Surface energy, density of states near the Fermi level, work function and maximum atomic spin moment of films with (100) faces

The table lists the surface energy, density of states near the Fermi level, work function and maximum atomic spin moment of 11 films with (100) faces. All values were calculated with PBEsol in the unnamed plane-wave code.

| crystal | crystal structure | film | surface energy (J/m²) | DOS within 0.2 eV of the Fermi level (states/eV per atom) | work function (eV) | max. spin moment of an atom (μB) |
|---|---|---|---|---|---|---|
| VO2(100) | P4_2/mnm | 11.3 Å | 0.7 | 0.472 | 5.72 | 1.0 |
| Co3B(100) | Pnma | 7.6 Å | 3.2 | 0.997 | 4.81 | 1.6 |
| CrNi3(100) | I4/mmm | 6.9 Å | 2.9 | 1.272 | 4.79 | 2.6 |
| Co6Ru(100) | C2/m | 3.9 Å | 3.2 | 1.665 | 4.60 | 1.8 |
| FeCoNi(100) | I4mm | 6.1 Å | 2.8 | 1.010 | 4.48 | 2.8 |
| MnFe5(100) | C2/m | 6.8 Å | 3.2 | 1.193 | 4.34 | 2.5 |
| ThFe2SiC(100) | Cmcm | 7.7 Å | 2.5 | 0.848 | 4.12 | 1.0 |
| FeMoSi2(100) | P2_1 | 13.9 Å | 3.0 | 0.826 | 3.95 | 1.5 |
| CaFe2P2(100) | I4/mmm | 3.8 Å | 2.0 | 0.886 | 3.82 | 1.7 |
| Fe2B(100) | I4/mcm | 7.5 Å | 3.8 | 0.873 | 3.76 | 2.4 |
| YMnSi(100) | P4/nmm | 7.8 Å | 1.8 | 0.960 | 3.46 | 2.1 |

Maximum atomic spin moment and density of states near the Fermi level mostly rise together. A larger maximum atomic spin moment usually comes with a higher density of states near the Fermi level. FeCoNi(100) and Co6Ru(100) go against this trend. The maximum atomic spin moment of FeCoNi(100) is larger (2.8 μB against 1.8 μB). Yet its density of states near the Fermi level is lower: 1.010 states/eV per atom against 1.665 states/eV per atom.